Calculations with PBE in SIESTA 5.4.2 gave the mean nearest-neighbour distance and work function of 13 films with (10-10) faces, which are listed in the table.

| crystal | crystal structure | film | mean nearest-neighbour distance (Å) | work function (eV) |
|---|---|---|---|---|
| CaMg2(10-10) | – | 11 Å, Ca at the surface | 3.216 | 2.2 |
| SrCaMg4(10-10) | – | 11 Å, Sr at the surface | 3.219 | 1.7 |
| FeRu4(10-10) | – | 12 Å, Fe at the surface | 2.608 | 4.4 |
| CuPt(10-10) | R-3m | 3.9 Å | 2.567 | 5.3 |
| PdSb(10-10) | NiAs type | 3.6 Å | 2.721 | 4.9 |
| WN(10-10) | wurtzite | 7.5 Å | 1.989 | 4.1 |
| SrMgIn(10-10) | – | 9 Å, Mg at the surface | 3.230 | 2.9 |
| Zn(10-10) | hcp | 11.5 Å | 2.639 | 3.6 |
| Ge3Sn3Br2(10-10) | – | 11 Å, H-capped, Br at the surface | 2.535 | 5.3 |
| ZnAl2(10-10) | CdI2 type | 14.5 Å | 2.729 | 4.0 |
| CaYMg4(10-10) | – | 11 Å, Y at the surface | 3.184 | 2.7 |
| Ge3Sn3F2(10-10) | – | 11 Å, H-capped, F at the surface | 2.248 | 6.6 |
| MgTa6Ga2C3(10-10) | – | 8 Å, Mg at the surface | 2.322 | 3.5 |

Where the mean nearest-neighbour distance was larger, the work function was mostly smaller. Not every pair followed it. PdSb(10-10) had a larger mean nearest-neighbour distance than MgTa6Ga2C3(10-10) (2.721 Å against 2.322 Å), but a work function of 4.9 eV, which was larger than the 3.5 eV of MgTa6Ga2C3(10-10). Of the crystals in the table, 3 contain calcium. Their mean work function was 2.2 eV, against 4.5 eV for the others. Of all entries, Ge3Sn3F2(10-10) had the largest work function, at 6.6 eV, and SrCaMg4(10-10) the smallest, at 1.7 eV.